## Fermi velocity, density and mean nearest-neighbour distance of crystals that contain mercury

Each row gives one of 6 crystals that contain mercury, with the Fermi velocity, density and mean nearest-neighbour distance calculated with LDA in GPAW.

```
crystal   structure  mean Fermi velocity (×10⁵ m/s)  density (g/cm³)  mean nearest-neighbour distance (Å)
Hg3Bi         Fm-3m                             8.3             14.0                                 3.15
LuHg      CsCl type                             4.6             13.9                                 3.07
Hg2TeSe      P4/mmm                             7.3             10.4                                 2.89
HgSe      rock salt                             7.2             10.5                                 2.81
Ti3Hg    Cu3Au type                             2.3              8.7                                 2.85
AuHgPd2     Heusler                             8.1             15.8                                 2.75
```

A higher Fermi velocity mostly goes with a higher density. Hg2TeSe has a higher Fermi velocity than LuHg (7.3 ×10⁵ m/s against 4.6 ×10⁵ m/s). Its density, at 10.4 g/cm³, is nevertheless lower than the 13.9 g/cm³ of LuHg. Of the crystals listed, Hg3Bi has the highest Fermi velocity, at 8.3 ×10⁵ m/s, and Ti3Hg the lowest, at 2.3 ×10⁵ m/s.